**Calcium-doped crystals that contain oxygen: distance to the site's neighbours, change in volume per atom and gap between filled and empty levels**

r2SCAN+D3(BJ)-ATM calculations in the unnamed plane-wave code supply the distance to the site's neighbours, change in volume per atom and gap between filled and empty levels for the 6 calcium-doped crystals that contain oxygen of this table.

\begin{tabular}{lrrrrr}
\hline
crystal & crystal structure & defect & mean distance to neighbours (Å) & change in volume (\%) & gap between filled and empty levels (eV) \\
\hline
Ga2O3 & C2/m & Ca-doped, cell of 30 atoms & 2.1322 & 4.1 & 0.0 \\
MgO2 & Pa-3 & Ca-doped, cell of 48 atoms & 2.2738 & 2.3 & 4.6 \\
ZrO2 & P4\_2/nmc & Ca-doped, cell of 48 atoms & 2.2815 & 1.1 & 0.0 \\
LaY3O6 & P3m1 & Ca-doped, cell of 40 atoms & 2.3084 & 0.4 & 0.1 \\
YTaO4 & P2/c & Ca-doped, cell of 24 atoms & 2.4234 & 0.6 & 0.0 \\
SrSiO3 & cubic perovskite & Ca-doped, cell of 40 atoms & 2.5463 & -0.9 & 4.0 \\
\hline
\end{tabular}

In most cases, a crystal with a larger distance to the site's neighbours has a smaller change in volume per atom. One exception is Ca-doped YTaO4. It has a larger distance to the site's neighbours than Ca-doped LaY3O6, 2.4234 Å against 2.3084 Å, but a larger change in volume per atom, 0.6 % against 0.4 %. Of the crystals listed, Ca-doped Ga2O3 has the largest change in volume per atom, at 4.1 %, and Ca-doped SrSiO3 the smallest, at -0.9 %.